**Crystals of two elements: volume per atom and degree of spin polarisation near the Fermi level**

The table lists volume per atom and degree of spin polarisation near the Fermi level for 8 crystals of two elements. All values were calculated with PBEsol in VASP.

| crystal | structure | volume per atom (Å³) | degree of spin polarisation (%) |
|---|---|---|---|
| CoRu2 | Fmmm | 12.88 | 13.3 |
| TaFe2 | cubic Laves | 12.54 | 16.8 |
| CoCu5 | R-3m | 13.40 | 65.6 |
| Co2Ir | I4/mcm | 12.99 | 36.5 |
| CrHg6 | Fm-3m | 22.62 | 18.1 |
| FeF2 | rutile | 11.73 | 100.0 |
| CoMo3 | P4/mmm | 14.19 | 15.4 |
| ErAl2 | cubic Laves | 19.71 | 75.7 |

At the top of the range in degree of spin polarisation near the Fermi level stands FeF2 with 100.0 %. At the bottom stands CoRu2 with 13.3 %. Sorting the table by degree of spin polarisation near the Fermi level leaves the volume per atom without any clear pattern.